## Computed maximum gap near the Fermi level and maximum atomic spin moment of point defects in crystals that contain nitrogen

For 6 point defects in crystals that contain nitrogen, maximum gap near the Fermi level and maximum atomic spin moment were calculated with RPBE in SIESTA and are given in the table. The structures used here came from an earlier relaxation with PBE.

| crystal | crystal structure | defect | max. gap near the Fermi level (eV) | max. spin moment of an atom (μB) |
|---|---|---|---|---|
| Ga3InN4 | Pm | Ga vacancy (site 3 of 3), cell of 31 atoms | 0.8 | 0.570 |
| Al2InN3 | Cmc2_1 | In vacancy, cell of 47 atoms | 1.4 | 0.660 |
| GaAlN2 | P3m1 | Cd-doped, cell of 36 atoms | 2.3 | 0.202 |
| Si5GeN8 | I-4 | Si vacancy (site 2 of 2), cell of 27 atoms | 2.4 | 0.548 |
| AlN | wurtzite | N vacancy, cell of 35 atoms | 2.8 | 0.166 |
| Cs2CdFeC6N6 | Fm-3m | Cs vacancy, cell of 31 atoms | 3.8 | 0.473 |

The maximum gap near the Fermi level ranged from 0.8 eV for the Ga vacancy in Ga3InN4 to 3.8 eV for the Cs vacancy in Cs2CdFeC6N6. A tendency showed between maximum gap near the Fermi level and maximum atomic spin moment: as one rose, the other mostly fell. Against this tendency, the In vacancy in Al2InN3 had a larger maximum gap near the Fermi level than the Ga vacancy in Ga3InN4 (1.4 eV and 0.8 eV) but a larger maximum atomic spin moment (0.660 μB and 0.570 μB).